# Table of density of states near the Fermi level and mean nearest-neighbour distance for films that contain hafnium

The table lists 12 films that contain hafnium. For each, it gives the density of states near the Fermi level and mean nearest-neighbour distance. The values were calculated with PBEsol in VASP 6.6.1.

```
crystal          crystal structure                    film  DOS within 0.2 eV of the Fermi level (states/eV per atom)  mean nearest-neighbour distance (Å)
HfC(001)                 rock salt                  11.5 Å                                                        0.1                                2.258
HfCu2P2(0001)                P-3m1                  12.1 Å                                                        0.2                                2.312
Hf3C2N(110)                 I4/mmm                   6.9 Å                                                        0.2                                2.227
CeLu2Hf3N6(110)                  –  7 Å, Lu at the surface                                                        0.4                                2.261
ZrHfAs4(100)                Pmn2_1                   5.5 Å                                                        0.4                                2.678
Hf2TaSi3(001)                    –  8 Å, Ta at the surface                                                        0.7                                2.515
HfNi(010)                     Cmcm                   9.7 Å                                                        0.7                                2.597
HfTi3N2(010)                  Amm2                  10.4 Å                                                        0.7                                2.064
HfRe2(10-10)              P6_3/mmc                  13.6 Å                                                        0.8                                2.680
HfMoSi(100)                   Pnma                   6.9 Å                                                        0.8                                2.544
Hf2Ge(101)                  I4/mcm                   6.1 Å                                                        1.0                                2.724
HfTi6Al(0001)                    –  9 Å, Al at the surface                                                        1.4                                2.736
```

A higher density of states near the Fermi level generally went with a larger mean nearest-neighbour distance. This was a tendency, not a strict rule. An exception appeared with HfTi3N2(010). Its density of states near the Fermi level of 0.7 states/eV per atom exceeded the 0.2 states/eV per atom of HfCu2P2(0001). Its mean nearest-neighbour distance of 2.064 Å was nonetheless smaller than that of HfCu2P2(0001), which was 2.312 Å. Hf2TaSi3(001) and ZrHfAs4(100) also broke the trend. The density of states near the Fermi level of Hf2TaSi3(001) was 0.7 states/eV per atom, and that of ZrHfAs4(100) was 0.4 states/eV per atom. So Hf2TaSi3(001) had the higher density of states near the Fermi level. Even so, its mean nearest-neighbour distance of 2.515 Å was smaller than the 2.678 Å of ZrHfAs4(100). The largest mean nearest-neighbour distance belonged to HfTi6Al(0001). It came to 2.736 Å. The smallest belonged to HfTi3N2(010), at 2.064 Å.